Calculated values of the minimum direct gap and ionisation energy follow for 6 films with (11-20) faces. The method is MS2, and the program is GPAW. The geometries come from an earlier relaxation with r2SCAN.

<table>
<tr><th>crystal</th><th>crystal structure</th><th>film</th><th>minimum direct gap (eV)</th><th>ionisation energy (eV)</th></tr>
<tr><td>SiGe3(11-20)</td><td>R3m</td><td>7.9 Å, H-capped</td><td>1.5</td><td>4.74</td></tr>
<tr><td>AlGa4As5(11-20)</td><td>R3m</td><td>4.0 Å</td><td>2.1</td><td>5.50</td></tr>
<tr><td>Ba2Li2CS(11-20)</td><td>P-6m2</td><td>8.3 Å</td><td>0.3</td><td>2.29</td></tr>
<tr><td>In2SbAs(11-20)</td><td>P3m1</td><td>4.4 Å</td><td>1.6</td><td>5.26</td></tr>
<tr><td>Al2GaAs3(11-20)</td><td>P3m1</td><td>8.0 Å</td><td>1.7</td><td>5.50</td></tr>
<tr><td>SiGe(11-20)</td><td>wurtzite</td><td>5.9 Å, H-capped</td><td>2.9</td><td>5.35</td></tr>
</table>

- Crystals with a higher ionisation energy mostly have a larger minimum direct gap as well.
- Compare Al2GaAs3(11-20) with SiGe(11-20): the ionisation energy is 5.50 eV and 5.35 eV, so Al2GaAs3(11-20) has the higher ionisation energy. The minimum direct gap of Al2GaAs3(11-20) (1.7 eV) is nevertheless smaller than that of SiGe(11-20) (2.9 eV).
- In the table, SiGe(11-20) has the largest minimum direct gap, at 2.9 eV, and Ba2Li2CS(11-20) has the smallest minimum direct gap, at 0.3 eV.